The table lists the band gap and electron affinity of 7 films with (10-10) faces, calculated with PBEsol in GPAW.

| crystal | crystal structure | film | band gap (eV) | electron affinity (eV) |
|---|---|---|---|---|
| SiGe(10-10) | P6_3mc | 13.6 Å, H-capped | 0.52 | 3.813 |
| Zn3TeS2(10-10) | – | 10 Å, Te at the surface | 0.83 | 3.530 |
| Ga6SbAs5(10-10) | P31m | 18.2 Å | 0.70 | 4.083 |
| SnC(10-10) | P6_3mc | 9.2 Å, H-capped | 1.74 | 2.750 |
| MgZnSe2(10-10) | P6_3mc | 3.5 Å | 2.49 | 3.484 |
| Zn2TeO(10-10) | – | 7 Å, O at the surface | 1.07 | 4.354 |
| MgO(10-10) | wurtzite | 8.6 Å | 2.88 | 2.612 |

On the whole, the electron affinity is smaller where the band gap is larger. The tendency does not hold for Zn2TeO(10-10) and SiGe(10-10): Zn2TeO(10-10) has the larger band gap, 1.07 eV against 0.52 eV, but a larger electron affinity, 4.354 eV against 3.813 eV. At the top of the range of band gap is MgO(10-10) with 2.88 eV. At the bottom is SiGe(10-10) with 0.52 eV.